Ran 9 point defects in crystals that contain copper in SevenNet 0.13.0 with SevenNet-0. The table lists the resulting change in volume per atom and distance to the site's neighbours.

| crystal | crystal structure | defect | change in volume (%) | mean distance to neighbours (Å) |
|---|---|---|---|---|
| ErYCu2 | Heusler | Li-doped, cell of 32 atoms | 0.8 | 3.066 |
| InCuTeS | R3m | Cd-doped, cell of 28 atoms | 2.8 | 2.790 |
| Al4CuPt | R-3m | Si-doped, cell of 24 atoms | -0.7 | 2.751 |
| Ca3Cu8 | Im-3m | 3.12% Cd | 1.9 | 2.637 |
| SrLaCuO4 | I4mm | 25% N | 1.7 | 2.153 |
| AlCuO2 | P6_3/mmc | Hg-doped, −1% biaxial strain in the (0001) plane, cell of 32 atoms | 1.7 | 2.137 |
| Cu4O3 | I4_1/amd | P-doped, cell of 28 atoms | 3.1 | 2.134 |
| GaCuO2 | P6_3/mmc | Ti-doped, cell of 32 atoms | 0.8 | 2.012 |
| Ga3InCu4O8 | P2/m | 12.5% Pd | 0.6 | 1.981 |

The change in volume per atom of P-doped Cu4O3 is the largest here, 3.1 %. That of Si-doped Al4CuPt is the smallest, -0.7 %. In this table, change in volume per atom does not track distance to the site's neighbours in any visible way.